# Data on defect formation energy, maximum shift of a host atom and outward shift of the neighbours for zinc vacancies

For 8 zinc vacancies, the table reports defect formation energy, maximum shift of a host atom and outward shift of the neighbours. All entries come from SevenNet-l3i5+D3(BJ) calculations run in SevenNet 0.13.0.

```
crystal,crystal structure,defect,defect formation energy (eV),max. shift of a host atom (Å),mean outward shift of neighbours (Å)
ZnN2O6,Pa-3,"Zn vacancy, cell of 35 atoms",4.67,0.144,0.1
ZnSiN2,P3m1,"Zn vacancy, cell of 35 atoms",3.57,0.145,-0.1
MgZn4O5,Cm,"Zn vacancy (site 3 of 4), cell of 29 atoms",5.65,0.196,0.2
Zn3HgS4,P-4m2,"Zn vacancy (site 1 of 2), +1.2% biaxial strain in the (001) plane, cell of 31 atoms",3.28,0.202,-0.2
Zn2CdS3,R3,"Zn vacancy (site 2 of 2), cell of 23 atoms",3.73,0.223,-0.2
ZnAl2Se4,I-4,"Zn vacancy, cell of 34 atoms",2.58,0.227,-0.2
MgZn6Te2Se5,R3m,"Zn vacancy (site 2 of 6), cell of 41 atoms",1.35,0.336,-0.3
Zn2TeSe,R3m,"Zn vacancy (next to 1 Se and 3 Te), cell of 27 atoms",1.57,0.357,-0.3
```

Maximum shift of a host atom and outward shift of the neighbours tend to move in opposite directions here: where the maximum shift of a host atom is larger, the outward shift of the neighbours is usually smaller. For the Zn vacancy in MgZn4O5 (maximum shift of a host atom 0.196 Å, outward shift of the neighbours 0.2 Å) and the Zn vacancy in ZnN2O6 (maximum shift of a host atom 0.144 Å, outward shift of the neighbours 0.1 Å), the tendency fails: the larger maximum shift of a host atom belongs to the Zn vacancy in MgZn4O5, yet its outward shift of the neighbours is larger. Averaged over the 3 crystals that contain selenium, the maximum shift of a host atom is 0.307 Å. For the rest, it is 0.182 Å. Defect energies here are for neutral defects, with atoms exchanged with the pure elements.